### Calculated birefringence and Debye temperature for crystals of three elements

Here you find 6 crystals of three elements, each with its birefringence and Debye temperature. These numbers come from r2SCAN calculations run in the unnamed code.

```
crystal         structure  birefringence, extraordinary less ordinary index  elastic Debye temperature (K)
MgSnO3                R-3                                            −0.089                          573.7
CdCO3                R-3c                                            −0.221                          399.4
ThK2F6              P-62m                                             0.036                          279.3
TiSnO4              I-4m2                                            −0.060                          459.5
ZrZnN2               P3m1                                            −0.289                          544.4
BaTiO3   cubic perovskite                                             0.000                          624.6
```

Looking at the Debye temperature column, the values range from 279.3 K for ThK2F6 up to 624.6 K for BaTiO3. In this table, the birefringence and the Debye temperature show no clear relation.